The maximum zone-centre phonon frequency without LO shift, density and minimum optical phonon frequency of crystals of space group Pmmm that contain oxygen

This table gives calculated maximum zone-centre phonon frequency without LO shift, density and minimum optical phonon frequency for 10 crystals of space group Pmmm that contain oxygen. The method is MACE-MPA-0, and the program is MACE 0.3.16.

<table>
<tr><th>crystal</th><th>max. phonon at Γ, no LO shift (cm⁻¹)</th><th>density (g/cm³)</th><th>min. optical phonon at Γ (cm⁻¹)</th></tr>
<tr><td>W3SeO12</td><td>975</td><td>6.2</td><td>−315</td></tr>
<tr><td>BaSrZrTiO6</td><td>744</td><td>5.5</td><td>−294</td></tr>
<tr><td>ZnCuSO</td><td>731</td><td>5.1</td><td>−237</td></tr>
<tr><td>TiIrO4</td><td>690</td><td>7.7</td><td>−207</td></tr>
<tr><td>Ba2LaAu3O7</td><td>597</td><td>8.5</td><td>−176</td></tr>
<tr><td>BaCaZrHfO6</td><td>779</td><td>6.2</td><td>−141</td></tr>
<tr><td>BaZrHfPbO6</td><td>747</td><td>7.9</td><td>−101</td></tr>
<tr><td>BaZrNbPbO6</td><td>604</td><td>7.1</td><td>−89</td></tr>
<tr><td>VMn3O8</td><td>540</td><td>4.7</td><td>−53</td></tr>
<tr><td>Li7InO4</td><td>865</td><td>2.7</td><td>−46</td></tr>
</table>

In this table, the minimum optical phonon frequency and the maximum zone-centre phonon frequency without LO shift show no clear relation. The highest minimum optical phonon frequency belongs to Li7InO4 (−46 cm⁻¹), the lowest minimum optical phonon frequency to W3SeO12 (−315 cm⁻¹).

The table lists imaginary phonon frequencies as negative numbers. Any such value shows that the structure is unstable in this form.